**Results for crystals of space group I-4m2: elastic constant C11 and minimum optical phonon frequency**

For each of 18 crystals of space group I-4m2, the table gives elastic constant C11 and minimum optical phonon frequency. Values are results of SevenNet-l3i5 calculations carried out with SevenNet.

| crystal | C11 (GPa) | min. optical phonon at Γ (cm⁻¹) |
|---|---|---|
| MgZn2Se3 | 80.05 | 58.23 |
| LaSiGe | 82.95 | 56.07 |
| Zn3Te2S | 84.99 | 50.89 |
| ZrSi2Ge3 | 106.25 | 32.18 |
| Si2Ge3Sn | 110.45 | 67.62 |
| BaCoNiAs2 | 110.52 | 32.21 |
| AlCuAu2 | 113.49 | 53.10 |
| NiPtGe | 120.70 | 92.59 |
| Al5In2P7 | 133.50 | 55.14 |
| Si9Sn | 139.10 | 76.06 |
| AlCuPt2 | 227.25 | 76.04 |
| AlCuRu2 | 228.30 | 87.17 |
| YSc2Ga2N5 | 240.83 | 88.29 |
| CoNiPt2 | 281.46 | 123.10 |
| TiSiSn2O8 | 282.66 | 75.56 |
| LaTaSi2O8 | 302.91 | 93.51 |
| MnCoB2 | 351.39 | 113.97 |
| ZrHf2TaN4 | 488.85 | 80.04 |

Of the crystals listed, CoNiPt2 has the highest minimum optical phonon frequency, at 123.10 cm⁻¹, and ZrSi2Ge3 the lowest, at 32.18 cm⁻¹. A higher elastic constant C11 mostly goes with a higher minimum optical phonon frequency in this set. A counterexample is TiSiSn2O8 against NiPtGe: its elastic constant C11 is higher (282.66 GPa against 120.70 GPa), but its minimum optical phonon frequency of 75.56 cm⁻¹ is lower than the 92.59 cm⁻¹ of NiPtGe. The same inconsistency appears for BaCoNiAs2 relative to MgZn2Se3. BaCoNiAs2 has the higher elastic constant C11 (110.52 GPa vs. 80.05 GPa), whereas its minimum optical phonon frequency is lower (32.21 cm⁻¹ vs. 58.23 cm⁻¹).